# Volumes per atom across crystals that contain gallium

For 12 crystals that contain gallium, we calculated the volumes per atom. The calculations used TPSS and were carried out in VASP 6.6.1. The mean atomic mass comes from the formula alone, not from the calculations.

```json
[
  {"crystal": "Sc2AlGaO6", "structure": "R3", "volume per atom (Å³)": 10.38, "mean atomic mass (u)": 28},
  {"crystal": "ScAlGa2O6", "structure": "R3", "volume per atom (Å³)": 10.00, "mean atomic mass (u)": 31},
  {"crystal": "Al4GaInN6", "structure": "Pm", "volume per atom (Å³)": 11.52, "mean atomic mass (u)": 31},
  {"crystal": "Sc5GaN6", "structure": "P4/mmm", "volume per atom (Å³)": 11.23, "mean atomic mass (u)": 32},
  {"crystal": "GaB3As4", "structure": "P-43m", "volume per atom (Å³)": 16.07, "mean atomic mass (u)": 50},
  {"crystal": "GaInN2", "structure": "P-4m2", "volume per atom (Å³)": 13.66, "mean atomic mass (u)": 53},
  {"crystal": "GaFe3", "structure": "Fm-3m", "volume per atom (Å³)": 11.56, "mean atomic mass (u)": 59},
  {"crystal": "Ga3AlAs4", "structure": "P-43m", "volume per atom (Å³)": 23.26, "mean atomic mass (u)": 67},
  {"crystal": "Al2GaInSb4", "structure": "I-42m", "volume per atom (Å³)": 31.10, "mean atomic mass (u)": 91},
  {"crystal": "LiGaCdPt", "structure": "F-43m", "volume per atom (Å³)": 15.85, "mean atomic mass (u)": 96},
  {"crystal": "MgGaAgPt", "structure": "F-43m", "volume per atom (Å³)": 16.25, "mean atomic mass (u)": 99},
  {"crystal": "GaInSb2", "structure": "P-4m2", "volume per atom (Å³)": 32.62, "mean atomic mass (u)": 107}
]
```

Look down the table, and a pattern appears. A larger volume per atom generally goes with a higher mean atomic mass. GaB3As4 and GaFe3 go against this tendency. GaB3As4 has the larger volume per atom, 16.07 Å³ against 11.56 Å³. Yet its mean atomic mass is lower, 50 u against 59 u.

GaB3As4 and LiGaCdPt have nearly the same volume per atom, 16.07 Å³ and 15.85 Å³. Their mean atomic mass differs clearly, 50 u against 96 u. The 3 crystals that contain scandium have a mean volume per atom of 10.54 Å³. The others average 19.10 Å³.